Below are 9 crystals that contain sodium. For each one, the table shows the mean nearest-neighbour distance and band gap that come out of our PW91 calculations in GPAW 26.7.0.

\begin{tabular}{lrr}
\hline
crystal & mean nearest-neighbour distance (Å) & band gap (eV) \\
\hline
NaTaO3 (R-3) & 2.0234 & 4.637 \\
NaScO2 (R-3m) & 2.2177 & 4.046 \\
Na4H3F (Pm-3m) & 2.3882 & 3.872 \\
NaH (rock salt) & 2.4133 & 3.817 \\
Na2HF (P4/mmm) & 2.3639 & 3.622 \\
NaAlO2 (Fd-3m) & 2.1370 & 1.458 \\
NaBiS2 (R-3m) & 2.8771 & 1.410 \\
NaNbS2 (P6\_3/mmc) & 2.5882 & 0.614 \\
Na2ScTe2F (Cmmm) & 2.6094 & 0.273 \\
\hline
\end{tabular}

If we compare any two crystals, the one with the larger mean nearest-neighbour distance most often has the smaller band gap. Compare Na4H3F with NaAlO2. With 2.3882 Å against 2.1370 Å, Na4H3F has the larger mean nearest-neighbour distance, yet its band gap of 3.872 eV comes out larger than the 1.458 eV we find for NaAlO2. The mean nearest-neighbour distance runs from 2.0234 Å for NaTaO3 up to 2.8771 Å for NaBiS2.